Below are transverse speed of sound, Poisson's ratio and mean nearest-neighbour distance of 18 crystals of three elements. None of the values is measured. They were computed in UPET with PET-MAD-S 1.6. The formula determines the mean atomic mass. No calculation was involved.

```
crystal,transverse speed of sound (km/s),Poisson's ratio,mean nearest-neighbour distance (Å),mean atomic mass (u)
Cs3RbF4 (Pm-3m),1.6,0.29,2.9681,70.02
Sc4Te3Se (C2/m),2.5,0.29,2.8238,80.20
GeSnS2 (P4/mmm),2.5,0.27,2.8187,63.86
HfNbMo2 (P2/m),2.3,0.32,2.7860,115.82
Mg5Te4S (I4/mmm),2.6,0.22,2.7708,66.40
GaCuTe2 (I4_1/amd),2.0,0.29,2.7707,97.12
Cd5Te4Se (I-4),1.5,0.35,2.7560,115.14
TiNbRu2 (Heusler),3.1,0.28,2.7121,85.73
Li2ZnAl (F-43m),3.8,0.13,2.6751,26.56
VMoGe4 (Cmme),4.0,0.16,2.6509,72.90
Ti2AlCu (P2_1/m),3.2,0.30,2.6236,46.57
HfTiSe4 (Pc),2.3,0.32,2.5780,90.37
TiMoSe4 (Imma),2.7,0.19,2.5505,76.62
Ru2SiGe (R-3m),3.5,0.27,2.5207,75.71
In2PN (Pmc2_1),2.6,0.31,2.2745,68.66
Ta3V7C6 (P-62m),3.6,0.28,2.2064,60.72
WS2O (P6/mmm),3.7,0.24,2.1186,65.99
SiCN2 (Pmn2_1),7.0,0.20,1.5435,17.03
```

The highest Poisson's ratio belongs to Cd5Te4Se, at 0.35. The lowest belongs to Li2ZnAl, at 0.13. The trend is negative. A higher Poisson's ratio usually comes with a lower transverse speed of sound. Not every pair fits. For Ti2AlCu, the Poisson's ratio is 0.30, higher than the 0.27 of GeSnS2. Its transverse speed of sound of 3.2 km/s is higher than the 2.5 km/s of GeSnS2. One more case is Ta3V7C6 against Mg5Te4S. For Poisson's ratio, Ta3V7C6 has 0.28 and Mg5Te4S has 0.22. For transverse speed of sound, Ta3V7C6 has 3.6 km/s and Mg5Te4S has 2.6 km/s. Ta3V7C6 thus combines the higher Poisson's ratio with the higher transverse speed of sound.